This table covers 15 crystals of space group Cm. For each, it gives the Poisson's ratio, bulk modulus, mean nearest-neighbour distance and transverse speed of sound, calculated with PET-OMat-S in UPET. The results do not establish that all these crystals can be prepared. A number of them are known only in theory.

```
crystal      Poisson's ratio  bulk modulus (GPa)  mean nearest-neighbour distance (Å)  transverse speed of sound (km/s)
Cu4AgPt                0.384              146.19                                2.572                             1.799
Pd6Pt2SiGe7            0.342              129.46                                2.499                             2.160
Cd5HgTe5S              0.339               36.34                                2.773                             1.512
Au4AsP5                0.339               80.01                                2.299                             1.845
BiAsSe4                0.337               28.63                                2.616                             1.318
SiSn3Pb2               0.304               34.87                                2.753                             1.591
TaNbSb2                0.297              130.60                                2.804                             2.481
Ta3NbAsP3              0.269              195.38                                2.546                             3.242
TaNb3As2P2             0.265              176.60                                2.568                             3.459
Al5SbAs3P              0.253               65.26                                2.466                             3.307
Si7Ge2SnC2             0.244               90.46                                2.127                             3.868
Ga4AsP3                0.235               71.56                                2.396                             3.271
WMoAs2P2               0.234              156.23                                2.378                             3.443
Zr7HfC3N5              0.231              234.11                                2.294                             4.461
Si14GeSn               0.222               79.16                                2.380                             4.371
```

A trend links the two properties. When the Poisson's ratio is higher, the transverse speed of sound is usually lower. Compare Cu4AgPt with BiAsSe4. The Poisson's ratio of Cu4AgPt is higher, at 0.384 against 0.337. But its transverse speed of sound is higher, at 1.799 km/s against 1.318 km/s.